A comparison of mean nearest-neighbour distance and minimum optical phonon frequency in crystals that contain iodine

The table below lists the mean nearest-neighbour distance and minimum optical phonon frequency of 10 crystals that contain iodine, calculated with rev-vdW-DF2 in VASP 6.6.1.

```
crystal,mean nearest-neighbour distance (Å),min. optical phonon at Γ (cm⁻¹)
GeI4 (P-43m),2.55,44
Ge3I4Br2 (P-3m1),2.96,15
NiI2 (R-3m),2.72,72
AsI3 (P6_3),2.64,38
ZrI4 (P-43m),2.69,37
Ag2PbBiI (P3m1),2.95,21
SnPbI4 (R-3m),3.23,19
LiI (I4/mmm),2.82,44
CdI2 (CdI2 type),3.01,56
SiI3 (C2/m),2.43,22
```

The largest mean nearest-neighbour distance in the table belongs to SnPbI4, with 3.23 Å. At the other end of the range lies SiI3, with 2.43 Å. No consistent tendency in the minimum optical phonon frequency can be read from the mean nearest-neighbour distance for this set of crystals. For NiI2 the mean nearest-neighbour distance is 2.72 Å, for ZrI4 it is 2.69 Å, practically the same. Their minimum optical phonon frequency, however, is 72 cm⁻¹ and 37 cm⁻¹ respectively.